## How crystals of space group P-6 differ in volume per atom and formation energy

Here are 14 crystals of space group P-6, with their volume per atom and formation energy as calculated with SevenNet-0 using SevenNet 0.13.0. Whether all of these crystals can be made is a question such calculations do not answer, and a few exist only on paper.

| crystal | volume per atom (Å³) | formation energy (eV/atom) |
|---|---|---|
| Ba2MgS3 | 38.891 | -1.632 |
| LuSc7Te | 24.976 | -0.294 |
| Hf3Fe3GePb2 | 18.015 | -0.075 |
| Pt6SiGe2 | 15.682 | -0.441 |
| Zr3Co3SiGe2 | 15.432 | -0.717 |
| Ti3Co3SiGe2 | 13.553 | -0.719 |
| Zr2NbN3 | 12.835 | -1.244 |
| HfTaN2 | 12.086 | -1.259 |
| ZrTaVN3 | 11.431 | -1.014 |
| Ta2Nb2RuMoN6 | 11.401 | -0.518 |
| HfTaVN3 | 11.350 | -1.028 |
| NbMo2N3 | 11.210 | -0.412 |
| Ta2VN3 | 11.007 | -0.896 |
| TiTaVN3 | 10.765 | -1.056 |

Looking at formation energy alone, Hf3Fe3GePb2 leads with -0.075 eV/atom, and Ba2MgS3 trails with -1.632 eV/atom. As for volume per atom and formation energy, the table gives no sign that one tracks the other.

On average, the formation energy comes to -0.488 eV/atom for the 4 crystals that contain germanium, and to -0.935 eV/atom for the rest. Consider TiTaVN3 -1.056 eV/atom, ZrTaVN3 -1.014 eV/atom, HfTaVN3 -1.028 eV/atom. One element moves down its group at each step, but the formation energy goes up at some steps and down at others.